A table of band gap, density and lattice parameter a for crystals of space group I4/mmm that contain oxygen

We calculated the band gap, density and lattice parameter a of 7 crystals of space group I4/mmm that contain oxygen with PBE+D3(BJ), using Quantum ESPRESSO, and collected the results in the table below.

```
crystal     band gap (eV)  density (g/cm³)  a (Å)
SrO2                  3.0              4.7   3.54
CaO2                  2.9              3.3   3.27
BaO2                  2.3              5.6   3.82
Sr4As2O               1.2              4.6   4.82
Ca2CuBr2O2            0.0              4.4   3.86
Sr2CuBr2O2            0.0              5.3   3.99
Sr2CuI2O2             0.0              5.5   4.03
```

On the whole, the band gap drops as the lattice parameter a rises, though not in every case. Compare Sr4As2O and Ca2CuBr2O2. The lattice parameter a is 4.82 Å for Sr4As2O and 3.86 Å for Ca2CuBr2O2, so Sr4As2O has the larger lattice parameter a. Still, its band gap of 1.2 eV is larger than the 0.0 eV of Ca2CuBr2O2.